The table lists 12 crystals of two elements with their volume per atom, density and bulk modulus, calculated with r2SCAN+D3(BJ) in VASP. The mean atomic mass was obtained from the chemical formula rather than from the calculations.

| crystal | structure | volume per atom (Å³) | density (g/cm³) | bulk modulus (GPa) | mean atomic mass (u) |
|---|---|---|---|---|---|
| PI3 | P6_3 | 40.3 | 4.236 | 8 | 102.9 |
| AuI | P4_2/ncm | 32.4 | 8.309 | 16 | 161.9 |
| AlSe | R3m | 24.9 | 3.539 | 31 | 53.0 |
| SnSe2 | R-3m | 26.3 | 5.829 | 31 | 92.2 |
| Sr2Si | antifluorite | 36.4 | 3.090 | 33 | 67.8 |
| GeS2 | P4_2/nmc | 22.2 | 3.408 | 34 | 45.6 |
| SrTe | rock salt | 37.1 | 4.821 | 36 | 107.6 |
| ZrSe2 | P2_1/c | 23.2 | 5.939 | 61 | 83.1 |
| NiO2 | P6_3mc | 9.7 | 5.167 | 85 | 30.2 |
| SrO | rock salt | 17.1 | 5.041 | 96 | 51.8 |
| CaO | rock salt | 13.7 | 3.394 | 121 | 28.0 |
| TeO2 | rutile | 14.3 | 6.177 | 166 | 53.2 |

TeO2 has the highest bulk modulus in the table, 166 GPa, and PI3 the lowest, 8 GPa. Comparing any two crystals, the one with the larger volume per atom usually has the lower bulk modulus.

For SrTe and AlSe, the volume per atom is 37.1 Å³ and 24.9 Å³, and the bulk modulus is 36 GPa and 31 GPa. Here the crystal with the larger volume per atom has the higher bulk modulus, against the tendency. Averaged over the 4 crystals that contain oxygen, the bulk modulus is 117 GPa. For the remaining crystals the mean is 31 GPa.